We calculate the bulk modulus and lattice parameter a of 9 crystals of space group Pm-3m that contain silicon with PET-OMat-S, using UPET, and collect the values in the table below.

```
crystal   bulk modulus (GPa)   a (Å)
SiBi7                     44  6.4359
Mg8SiGe3                  56  6.3972
Ti3CoSi8                 105  5.8180
CoRu3Si8                 153  5.6095
Ni3RuSi8                 156  5.4855
Co3RuSi8                 173  5.4634
Co3NiSi8                 161  5.3612
Sc3AlSi                   61  4.9775
Hf3SiN4                  220  4.5184
```

A higher bulk modulus tends to go with a smaller lattice parameter a in this table. Ni3RuSi8 departs from this tendency: its bulk modulus is higher than that of Sc3AlSi (156 GPa against 61 GPa), yet its lattice parameter a is larger (5.4855 Å against 4.9775 Å). For the 3 crystals that contain ruthenium, the mean bulk modulus comes to 161 GPa. The remaining crystals average 108 GPa.